Listed below are the density and mean nearest-neighbour distance of 11 crystals of space group Pm. The numbers come from calculations with PET-OMat-S+D3(BJ) as the method and UPET 0.3.1 as the code.

| crystal | density (g/cm³) | mean nearest-neighbour distance (Å) |
|---|---|---|
| Al7GaP4N4 | 3.07 | 2.049 |
| Al2GaInP4 | 3.51 | 2.375 |
| GaIn2BP4 | 4.45 | 2.215 |
| ZrHfS6 | 4.80 | 2.331 |
| MgZn3O4 | 4.89 | 1.980 |
| Y3Al3In2N8 | 5.11 | 2.011 |
| MgHgSe2 | 5.76 | 2.589 |
| Sb5As3Se12 | 5.78 | 2.594 |
| WMo3Se2S6 | 6.29 | 2.419 |
| BaTi2PbO6 | 6.93 | 2.030 |
| MgZnBi4O12 | 7.56 | 2.107 |

- For this set of crystals, knowing the density says little about the mean nearest-neighbour distance.
- No crystal here exceeds MgZnBi4O12 in density, which reaches 7.56 g/cm³, and none falls below Al7GaP4N4, which comes to 3.07 g/cm³.
- A mean density of 3.68 g/cm³ is found for the 3 crystals that contain phosphorus, compared with 5.89 g/cm³ for all others.